The calculations used PBE as implemented in PySCF. They were carried out for 6 crystals of space group I4/mcm. The table gives the resulting band gaps. The calculations used structures relaxed earlier with PBEsol. The column of mean atomic mass was not calculated. It is derived from each formula.

| crystal | mean atomic mass (u) | band gap (eV) |
|---|---|---|
| KInTe2 | 102.28 | 0.95 |
| CuBi2 | 160.50 | 0.00 |
| Nb5Si3 | 68.60 | 0.00 |
| InTe | 121.21 | 0.00 |
| CsPbBr3 | 115.96 | 1.60 |
| AlTlSe2 | 97.33 | 0.37 |

No clear tendency links the mean atomic mass to the band gap here.